This table holds calculated values of work function and surface energy for 8 films with (010) faces. The calculations used LDA and were run in VASP 6.6.1.

```
crystal       crystal structure    film  work function (eV)  surface energy (J/m²)
Na3Pb2(010)                Cmmm   5.3 Å                 3.2                  0.391
LiMg2Sn(010)                 Cm   5.0 Å                 3.6                  0.672
CaHfSi2(010)               Amm2   4.0 Å                 3.8                  1.702
NiAuSn8(010)               C222  11.4 Å                 4.3                  0.507
ScInN2(010)                C2/m   4.8 Å                 4.4                  2.582
NiPdSi2(010)             P2_1/m   8.4 Å                 5.0                  1.961
PdPTe(010)                   Cm   9.1 Å                 5.1                  0.843
PdSe2(010)                 Pa-3   6.3 Å                 5.2                  0.416
```

The surface energy spans from 0.391 J/m² for Na3Pb2(010) to 2.582 J/m² for ScInN2(010). Sorting the crystals by surface energy gives no recognizable pattern in the work function.